# Crystals that contain arsenic: density and volume per atom

This entry covers 9 crystals that contain arsenic. Their density and volume per atom were calculated with PBEsol, using the unnamed code. Unlike the other columns, the mean atomic mass follows directly from the formula.

| crystal | structure | density (g/cm³) | mean atomic mass (u) | volume per atom (Å³) |
|---|---|---|---|---|
| AlGa2AsP4 | P-4m2 | 3.6 | 46 | 21.24 |
| B5As2PN2 | R3m | 4.3 | 26 | 10.04 |
| AlGa2As2P | Imm2 | 4.4 | 58 | 21.86 |
| AlGa2InAs4 | P-4m2 | 5.0 | 73 | 24.01 |
| ZnGa2SiAs4 | I-42m | 5.0 | 67 | 21.97 |
| EuIn2As2 | P6_3/mmc | 6.6 | 106 | 26.88 |
| Ag4As4Se7S | R3m | 6.8 | 82 | 20.20 |
| LuAsO4 | I4_1/amd | 6.9 | 52 | 12.54 |
| Zr4AsN3 | Pm-3m | 7.2 | 60 | 13.98 |

EuIn2As2 has the largest volume per atom in the table, at 26.88 Å³. B5As2PN2 has the smallest, at 10.04 Å³. Sorting by mean atomic mass roughly sorts by volume per atom in the same direction. The match is not exact. Compare Ag4As4Se7S with AlGa2As2P. The mean atomic mass of Ag4As4Se7S is higher, at 82 u versus 58 u. Its volume per atom, at 20.20 Å³ versus 21.86 Å³, is smaller all the same. Not every crystal here is known to be makeable. Some of them exist only as calculations.